The ionisation energy, minimum direct gap and electron affinity of films with (001) faces

Calculations with PBEsol in GPAW 26.7.0 give the ionisation energy, minimum direct gap and electron affinity of the 17 films with (001) faces listed below.

```
crystal,crystal structure,film,ionisation energy (eV),minimum direct gap (eV),electron affinity (eV)
Sn(001),diamond,"13.1 Å, H-capped",4.648,0.307,4.34
CsReO4(001),I4_1/amd,11.0 Å,7.446,4.314,3.16
SiGe(001),C2/m,"6.7 Å, H-capped",4.973,1.499,3.57
Na3AlP2(001),Ibam,9.0 Å,3.975,1.308,2.95
Bi2O3(001),P-42_1c,11.1 Å,6.573,1.850,4.81
MgO(001),rock salt,16.8 Å,5.274,3.766,1.51
NbNO(001),P2_1/c,5.1 Å,6.864,1.656,5.21
BaSnPbO4(001),–,"13 Å, Pb at the surface",5.190,2.774,2.87
KSbO2(001),C2/c,11.5 Å,4.471,1.819,2.65
Rb2CaH4(001),I4/mmm,7.3 Å,3.951,2.961,0.99
MgHfTiO5(001),C2/m,10.1 Å,5.698,2.112,3.84
Ge(001),diamond,"5.8 Å, H-capped",5.101,1.842,3.26
Ti2SO3(001),–,"9 Å, S at the surface",7.178,2.170,5.20
MgSnO3(001),C2/m,12.0 Å,7.124,2.179,5.01
Ba2SnO4(001),I4/mmm,6.6 Å,3.683,2.464,1.32
TiO2(001),–,"14 Å, O at the surface",6.648,2.786,3.99
AgCl(001),rock salt,8.2 Å,5.373,2.495,4.43
```

As a rule, though not without exceptions, a higher ionisation energy goes with a larger electron affinity in this table. Compare CsReO4(001) with AgCl(001): a higher ionisation energy for CsReO4(001) (7.446 eV against 5.373 eV) comes with a smaller electron affinity (3.16 eV against 4.43 eV). The trend also fails for MgO(001) relative to Sn(001). Although its ionisation energy is higher (5.274 eV versus 4.648 eV), MgO(001) has an electron affinity of 1.51 eV, which is smaller than the 4.34 eV of Sn(001). NbNO(001) has the largest electron affinity in the table, 5.21 eV, and Rb2CaH4(001) has the smallest, at 0.99 eV.